The table summarizes PBE+U results from VASP for the maximum atomic spin moment, formation energy and volume per atom of 10 crystals that contain gadolinium. Unlike the other columns, the mean atomic mass comes from the formula alone rather than from the calculations.

```
crystal	mean atomic mass (u)	max. spin moment of an atom (μB)	formation energy (eV/atom)	volume per atom (Å³)
GdB3O6 (C2/c)	28.6	6.84	-3.156	10.15
GdAl3Ni2 (P6/mmm)	59.3	6.93	-0.633	16.10
Gd4CoCuO8 (Cmmm)	62.8	6.85	-2.895	12.67
Gd2Al2Fe12Co3 (R-3m)	64.0	7.07	-0.113	13.60
GdNi6As4 (P-6m2)	73.6	6.89	-0.463	14.07
Gd2FeNi3 (P6_3/mmc)	91.1	7.04	-0.248	16.13
Gd6Zn15Cd8 (Fm-3m)	97.4	6.97	-0.200	20.51
Gd11Zn9Pd4 (Cmmm)	114.3	7.07	-0.476	23.02
Gd4In5Co2 (P2/m)	120.1	7.00	-0.350	24.41
Gd4NiAs (P4/mcc)	127.1	7.10	-0.519	25.91
```

Broadly, crystals with a higher mean atomic mass also tend to have a larger maximum atomic spin moment. Still, there are departures from the trend, such as Gd6Zn15Cd8 and Gd2Al2Fe12Co3. Here Gd6Zn15Cd8 has the higher mean atomic mass, at 97.4 u against 64.0 u, while its maximum atomic spin moment is smaller, at 6.97 μB against 7.07 μB. Among these crystals, Gd4NiAs has the largest maximum atomic spin moment at 7.10 μB, while GdB3O6 has the smallest at 6.84 μB.